Calculations with PBEsol in VASP gave maximum gap near the Fermi level and distance to the site's neighbours for 12 point defects in crystals that contain oxygen. The results are listed below.

| crystal | crystal structure | defect | max. gap near the Fermi level (eV) | mean distance to neighbours (Å) |
|---|---|---|---|---|
| NaNO3 | R-3c | 25% Si | 2.5 | 1.57 |
| MgZnO2 | P-4m2 | Al-doped, cell of 32 atoms | 1.8 | 1.80 |
| CuRhO2 | R-3m | Ni-doped, cell of 28 atoms | 0.4 | 1.81 |
| WO3 | P4/nmm | Ta-doped, −1% biaxial strain in the (001) plane, cell of 32 atoms | 0.9 | 1.92 |
| ZnAl2O4 | spinel | 12.5% Ga | 3.7 | 1.93 |
| Zn2SiO4 | I-42d | Sb-doped, cell of 28 atoms | 1.5 | 1.98 |
| Sr2CaTeO6 | P2_1/c | 4.17% N | 2.3 | 1.98 |
| Mg2SiSnO6 | R3 | Al-doped, cell of 40 atoms | 3.1 | 1.98 |
| TiO2 | Pnnm | Bi-doped, −1.2% biaxial strain in the (100) plane, cell of 24 atoms | 0.7 | 2.15 |
| YTaO4 | P2/c | 25% Hf | 3.4 | 2.20 |
| Ba3Zr2O7 | I4/mmm | 14.3% As | 1.0 | 2.82 |
| BaTiO3 | Amm2 | K-doped, cell of 30 atoms | 2.1 | 2.84 |

In this table, the maximum gap near the Fermi level does not follow the distance to the site's neighbours in any clear way.